## Table of shear modulus and bulk modulus for crystals that contain vanadium

The 13 crystals that contain vanadium in this table are compared by shear modulus and bulk modulus. The calculations used PET-OMAD-S and were run in UPET.

```
crystal             shear modulus (GPa)  bulk modulus (GPa)
TiVB2 (C2/m)                        186              217.86
VWN2 (Pmm2)                         183              337.14
VC (rock salt)                      177              283.56
Zr3Ti2VC6 (C2/m)                    164              242.32
TaV2MoC4 (C2/m)                     159              293.75
Ti3VSi8 (Pmm2)                       96              139.22
HfTi2VSi8 (Pm)                       93              137.05
TaVRe (Imma)                         76              238.46
V3Ge (Pm-3n)                         70              174.24
TaV2 (cubic Laves)                   49              178.57
TaVIn2O8 (Amm2)                      38               75.44
V2O5 (Pmmn)                          26               48.81
YVS4 (I4_1/amd)                      18               57.45
```

Sorted by shear modulus, the crystals fall roughly into the same order by bulk modulus. A higher shear modulus usually comes with a higher bulk modulus. Compare TiVB2 (shear modulus 186 GPa, bulk modulus 217.86 GPa) with TaV2MoC4 (shear modulus 159 GPa, bulk modulus 293.75 GPa). The shear modulus is higher for TiVB2, but the bulk modulus is lower, contrary to the tendency. With shear moduli of 186 GPa and 183 GPa, TiVB2 and VWN2 are almost equal in shear modulus. Their bulk moduli, 217.86 GPa and 337.14 GPa, are not.